**Density of states near the Fermi level and density for crystals that contain nitrogen**

We calculated the density of states near the Fermi level and density for 11 crystals that contain nitrogen with SCAN in VASP, and the results are listed below.

| crystal | structure | DOS within 0.2 eV of the Fermi level (states/eV per atom) | density (g/cm³) |
|---|---|---|---|
| B4AsN3 | Pmm2 | 0.0 | 4.38 |
| ScV2N2Cl | P-6m2 | 0.7 | 4.75 |
| TiN | rock salt | 0.4 | 5.41 |
| TiVN | P4/nmm | 0.4 | 5.71 |
| Ti3Nb2C2N3 | R3m | 0.4 | 6.36 |
| In5As2N3 | I-4m2 | 0.1 | 6.37 |
| TiMo3N4 | P2/m | 0.4 | 8.26 |
| ZnNi3N | Pm-3m | 0.6 | 8.29 |
| ZrHfCrN3 | I4mm | 0.3 | 9.10 |
| ZrTiTa2N4 | Pmm2 | 0.3 | 10.87 |
| TaNbCN | Pmm2 | 0.5 | 11.16 |

The density runs from 4.38 g/cm³ for B4AsN3 up to 11.16 g/cm³ for TaNbCN. The density of states near the Fermi level does not follow the density in any clear way for these crystals. A similar density does not mean a similar density of states near the Fermi level: Ti3Nb2C2N3 and In5As2N3 have 6.36 g/cm³ and 6.37 g/cm³, but 0.4 states/eV per atom and 0.1 states/eV per atom.